# The net spin moment per atom and formation energy of crystals of three elements

Calculated with PBE in VASP 6.6.1, the net spin moment per atom and formation energy of 12 crystals of three elements are set out below. The mean atomic mass is not a calculated result but follows from the formula.

```
crystal    structure  mean atomic mass (u)  net moment per atom (μB)  formation energy (eV/atom)
CrCuF4          Cmmm                 31.92                       0.5                      -2.043
Na2RuO3         C2/m                 32.51                       0.3                      -1.337
ZnFe5O8        F-43m                 33.76                       1.0                      -1.257
Hf3Ni3Sb4      I-43d                119.86                       0.0                      -0.565
LuCo9Si4      I4/mcm                 58.41                       0.4                      -0.476
CaFe2Se4      spinel                 66.81                       0.3                      -0.456
YGa3Fe        P4/mmm                 70.78                       0.1                      -0.420
V5Ga2As         Pbam                 58.63                       0.0                      -0.207
FeWB            Fmmm                 83.50                       0.0                      -0.143
LaCoCu12       Fm-3c                 68.60                       0.0                      -0.069
Ni2Hg3P10        R3m                 68.59                       0.0                      -0.034
Co3Ni2Pt2     I4/mmm                 97.76                       1.0                      -0.029
```

Of the crystals listed, Co3Ni2Pt2 has the highest formation energy (-0.029 eV/atom) and CrCuF4 the lowest formation energy (-2.043 eV/atom). There is a general tendency for a higher formation energy to be accompanied by a higher mean atomic mass. Compare Ni2Hg3P10 with Hf3Ni3Sb4: the formation energy is -0.034 eV/atom for Ni2Hg3P10 and -0.565 eV/atom for Hf3Ni3Sb4, so higher for Ni2Hg3P10, whereas the mean atomic mass of Ni2Hg3P10, 68.59 u, is lower than that of Hf3Ni3Sb4, 119.86 u.